**Calculated maximum atomic spin moment and density of states near the Fermi level of crystals of four elements**

For 11 crystals of four elements we collect here the maximum atomic spin moment and density of states near the Fermi level, obtained from calculations with AM05 in Quantum ESPRESSO 7.5. The crystal structures had been relaxed beforehand with r2SCAN.

```
crystal    structure  max. spin moment of an atom (μB)  DOS within 0.2 eV of the Fermi level (states/eV per atom)
FeCoPdPt        Pmmm                             3.114                                                        0.8
Sr2ZrFeO6      Fm-3m                             1.595                                                        0.4
Sr2HfFeO6      Fm-3m                             1.583                                                        0.4
AlInFe4B4       Cmmm                             1.284                                                        0.5
Sr2HfRuO6       I4/m                             1.057                                                        0.3
Sr2RuSnO6       I4/m                             1.032                                                        0.4
Mn4AlInB4       Cmmm                             0.913                                                        0.9
In2CuSnO6      P-6m2                             0.570                                                        0.2
La2NiSnO6     P4/mmm                             0.394                                                        0.2
HfNbV2N4      P4/mmm                             0.271                                                        0.8
CoPdPtW         Pmmm                             0.013                                                        1.5
```

In this set, no crystal exceeds FeCoPdPt in maximum atomic spin moment (3.114 μB), and none falls below CoPdPtW (0.013 μB). Knowing the density of states near the Fermi level of a crystal here tells us little about its maximum atomic spin moment, since the two do not appear to be related in any clear way. The 4 crystals that contain iron have a mean maximum atomic spin moment of 1.894 μB, the others one of 0.607 μB. It should be kept in mind that some of these crystals exist only on paper. The calculations do not show whether each of them can actually be made.